Results for crystals of space group Imm2: bulk modulus, shear modulus, minimum direct gap and mean nearest-neighbour distance

The bulk modulus, shear modulus, minimum direct gap and mean nearest-neighbour distance of 12 crystals of space group Imm2 follow, all computed in the unnamed plane-wave code with PBE.

```
crystal,bulk modulus (GPa),shear modulus (GPa),minimum direct gap (eV),mean nearest-neighbour distance (Å)
LuYAl2O6,186.21,95.7,4.5,1.9680
Zr3Sn3N8,175.93,79.3,0.9,2.1334
YScInN3,166.74,95.0,1.5,2.3076
Si2N2O,122.17,88.3,4.7,1.6772
Al2GaAsP2,75.46,45.4,1.6,2.3993
Al2InP3,74.63,41.2,1.7,2.4084
SiGe,73.95,55.5,1.1,2.3951
Al2Ga3SbAs4,59.11,37.3,0.4,2.5134
AlGaInAs3,58.24,34.0,0.3,2.5220
AlIn2As2P,58.17,31.0,0.4,2.5439
ZnCd4Se5,46.55,16.8,0.6,2.6025
ZnCd4Te5,36.39,14.7,0.6,2.7901
```

The shear modulus ranges from 14.7 GPa for ZnCd4Te5 to 95.7 GPa for LuYAl2O6. Across the table, shear moduli and mean nearest-neighbour distances mostly move in opposite directions. Exceptions exist, among them LuYAl2O6 and Si2N2O. The shear modulus of LuYAl2O6 is higher (95.7 GPa versus 88.3 GPa), while its mean nearest-neighbour distance is larger (1.9680 Å versus 1.6772 Å). Crystals that contain nitrogen (3 in the table) average 87.5 GPa in shear modulus, against 41.3 GPa for the others.